### Formation energy and bulk modulus of crystals that contain boron

Below are calculated values of formation energy and bulk modulus for 11 crystals that contain boron. The calculations used SevenNet-0 in SevenNet 0.13.0.

\begin{tabular}{lrrr}
\hline
crystal & structure & formation energy (eV/atom) & bulk modulus (GPa) \\
\hline
Al2B3Sb5 & Imm2 & 0.2488 & 78.00 \\
Al4BSb3As2 & Cm & -0.1200 & 61.69 \\
MnCo3B4 & Pm & -0.4314 & 293.87 \\
GaB4AsP4 & R3m & -0.2210 & 124.25 \\
Hf2TaNbB8 & Pmmm & -0.8841 & 259.88 \\
La2BC3 & Amm2 & -0.1571 & 88.09 \\
La3Fe4Os4B6 & Fmm2 & -0.4026 & 200.14 \\
Ga3BP4 & P-43m & -0.3138 & 84.03 \\
SnPbB2O6 & R-3 & -2.0273 & 99.69 \\
HfTiTaNbB8 & Pmmm & -0.9153 & 272.23 \\
Sc2InBN4 & P4/mmm & -0.5631 & 132.25 \\
\hline
\end{tabular}

- Al2B3Sb5 has the highest formation energy in the table, at 0.2488 eV/atom. SnPbB2O6 has the lowest, at −2.0273 eV/atom.
- Crystals with a higher bulk modulus mostly have a lower formation energy. The tendency has exceptions.
- Compare MnCo3B4 with SnPbB2O6. The bulk modulus of MnCo3B4 is higher, at 293.87 GPa versus 99.69 GPa. Its formation energy, at −0.4314 eV/atom versus −2.0273 eV/atom, is higher all the same.